This update covers 14 point defects in crystals that contain nitrogen, with the maximum gap near the Fermi level and change in volume per atom of each calculated with r2SCAN in VASP.

| crystal | crystal structure | defect | max. gap near the Fermi level (eV) | change in volume (%) |
|---|---|---|---|---|
| YSc4InN6 | Cm | Ti-doped, cell of 24 atoms | 0.90 | -1.6 |
| LaTiNO2 | I2_12_12_1 | Zr-doped, cell of 30 atoms | 1.94 | -1.3 |
| AlGa5N6 | R3 | 10% Fe | 1.69 | 0.3 |
| TaNbN2 | Imm2 | 11.1% Zr | 0.58 | 0.6 |
| Ta3NbN4O4 | Cm | 8.33% C | 1.18 | 0.7 |
| Y2Sc3N5 | Immm | C-doped, cell of 30 atoms | 0.26 | 0.8 |
| Al2GaInN4 | P-42m | Ti-doped, cell of 32 atoms | 2.55 | 0.9 |
| Al5InN6 | Cm | C-doped, cell of 36 atoms | 2.18 | 0.9 |
| Ge2SnN4 | Cc | 12.5% Fe | 0.92 | 1.0 |
| InN | zinc blende | 12.5% Zr | 0.26 | 1.1 |
| Ti5SiN8 | I-4 | Sb-doped, cell of 28 atoms | 1.63 | 1.6 |
| P3N5 | Imm2 | Ge-doped, cell of 32 atoms | 3.23 | 2.0 |
| GaBPN | Pmn2_1 | Mn-doped, cell of 32 atoms | 0.24 | 3.5 |
| Sc3AlN4 | I4/mmm | Pb-doped, cell of 32 atoms | 0.53 | 4.1 |

None of the other crystals reaches the maximum gap near the Fermi level of Ge-doped P3N5, which is 3.23 eV, and none goes below that of Mn-doped GaBPN, which is 0.24 eV. We see no clear relation between the maximum gap near the Fermi level and the change in volume per atom in this table. The 3 crystals that contain scandium have a mean maximum gap near the Fermi level of 0.56 eV, compared with 1.49 eV for the rest.